A comparison of surface energy and mean nearest-neighbour distance across films with (010) faces

The table below lists the surface energy and mean nearest-neighbour distance of 10 films with (010) faces, all calculated with PET-OMat-S in UPET.

```
crystal          crystal structure    film  surface energy (J/m²)  mean nearest-neighbour distance (Å)
LiTaO3(010)                   Cmcm   3.8 Å                    2.8                               1.9175
FeCo(010)                     Cmmm   6.1 Å                    2.3                               2.4224
MgGeAs2(010)                Pna2_1   8.4 Å                    0.5                               2.4671
TaNbP2(010)                     Pc  14.1 Å                    2.2                               2.5030
FeCo2Pt3(010)                 C2/m   3.8 Å                    2.1                               2.5089
Al3Sb2As(010)                 Imm2   6.3 Å                    0.6                               2.5606
Al6Co(010)                    Immm   5.6 Å                    1.1                               2.5728
CsRbLu2Se4(010)               C2/m   8.4 Å                    0.4                               2.9156
Ca2GaSn(010)                  Amm2   9.1 Å                    0.7                               2.9511
InSn(010)                     C2/m   5.7 Å                    0.3                               2.9631
```

The largest mean nearest-neighbour distance in the table belongs to InSn(010) (2.9631 Å), and the smallest to LiTaO3(010) (1.9175 Å). Crystals with a larger mean nearest-neighbour distance tend to have a lower surface energy. Among the departures from this tendency is Al6Co(010). Its mean nearest-neighbour distance of 2.5728 Å exceeds the 2.4671 Å of MgGeAs2(010), whereas its surface energy (1.1 J/m²) is higher than the 0.5 J/m² found for MgGeAs2(010). A similar mean nearest-neighbour distance does not guarantee a similar surface energy. For MgGeAs2(010) and TaNbP2(010), the mean nearest-neighbour distances are 2.4671 Å and 2.5030 Å, while the surface energies are 0.5 J/m² and 2.2 J/m².